The table gives calculated maximum atomic spin moment and maximum gap near the Fermi level for 9 nitrogen-doped crystals. The calculations were done in GPAW 26.7.0 at the PBE0@PBE level. The structures we used were relaxed beforehand with a different method, r2SCAN.

| crystal | crystal structure | defect | max. spin moment of an atom (μB) | max. gap near the Fermi level (eV) |
|---|---|---|---|---|
| GeO2 | rutile | N-doped, cell of 24 atoms | 0.303 | 3.60 |
| Ga2O3 | C2/m | N-doped, cell of 30 atoms | 0.300 | 3.94 |
| SiO2 | C2/c | N-doped, cell of 24 atoms | 0.296 | 3.86 |
| TaNbO5 | Pm | N-doped, cell of 28 atoms | 0.269 | 2.84 |
| Al2O3 | R-3 | N-doped, cell of 40 atoms | 0.262 | 4.03 |
| K3NbO8 | I-42m | N-doped, cell of 24 atoms | 0.247 | 3.98 |
| MgZnO2 | Pm | N-doped, cell of 32 atoms | 0.244 | 2.74 |
| Cs3TaO8 | I-42m | N-doped, cell of 24 atoms | 0.242 | 4.16 |
| Sr2PdO3 | Immm | N-doped, cell of 30 atoms | 0.217 | 2.27 |

In this table we could not see any clear relation between the maximum atomic spin moment and the maximum gap near the Fermi level. Although N-doped MgZnO2 and N-doped Cs3TaO8 are very close in maximum atomic spin moment, at 0.244 μB and 0.242 μB, their maximum gaps near the Fermi level of 2.74 eV and 4.16 eV are far apart.